# Degree of spin polarisation near the Fermi level and net spin moment per atom of crystals of three elements

Below are 6 crystals of three elements with their degree of spin polarisation near the Fermi level and net spin moment per atom. The values come from calculations with MVS, run in VASP. Before these calculations, the structures were relaxed with PBEsol.

| crystal | structure | degree of spin polarisation (%) | net moment per atom (μB) |
|---|---|---|---|
| FeNiPd2 | P4/mmm | 59.3 | 1.182 |
| CrCo2Ge | Heusler | 67.9 | 1.016 |
| Mn2CdCo | F-43m | 66.1 | 2.176 |
| YFe2Ge2 | I4/mmm | 53.5 | 0.994 |
| MgMn2Co | F-43m | 66.7 | 2.067 |
| Co2AuSn | P4/mmm | 66.2 | 0.629 |

The largest value of the degree of spin polarisation near the Fermi level is 67.9 %, for CrCo2Ge. The smallest is 53.5 %, for YFe2Ge2. There is no clear link between the net spin moment per atom and the degree of spin polarisation near the Fermi level here.